**Computed gap between filled and empty levels and substitution energy for a set of molybdenum-doped crystals that contain oxygen**

For 9 molybdenum-doped crystals that contain oxygen, the gap between filled and empty levels and substitution energy were calculated with PBEsol in GPAW 26.7.0 and are given in the table.

\begin{tabular}{lrrrr}
\hline
crystal & crystal structure & defect & gap between filled and empty levels (eV) & substitution energy (eV) \\
\hline
LuScTa2O8 & P2 & Mo-doped, cell of 24 atoms & 0.254 & 3.8 \\
YScTa2O8 & P2 & Mo-doped, cell of 24 atoms & 0.208 & 3.8 \\
YNbO4 & P2/c & Mo-doped, cell of 24 atoms & 0.134 & 3.3 \\
CaZrTa2O8 & C2 & Mo-doped, cell of 24 atoms & 0.133 & 3.5 \\
LaYNb2O8 & C2 & Mo-doped, cell of 24 atoms & 0.058 & 3.3 \\
NbCuO3 & R-3c & Mo-doped, cell of 40 atoms & 0.000 & 2.8 \\
TaNbO5 & Pmc2\_1 & Mo-doped, cell of 28 atoms & 0.000 & 3.5 \\
K2NbBiO6 & Fm-3m & Mo-doped, cell of 40 atoms & 0.000 & -5.3 \\
CdAs2O6 & P-31m & Mo-doped, cell of 27 atoms & 0.000 & -1.6 \\
\hline
\end{tabular}

Mean substitution energy: 3.6 eV for the 4 crystals that contain tantalum, 0.5 eV for the rest. As a rule, a higher substitution energy goes with a larger gap between filled and empty levels, though not in every case. Mo-doped TaNbO5 goes against this: its substitution energy is higher than that of Mo-doped YNbO4 (3.5 eV against 3.3 eV), yet its gap between filled and empty levels is smaller (0.000 eV against 0.134 eV). The defects are neutral, and their energies refer to atoms exchanged with the pure elements.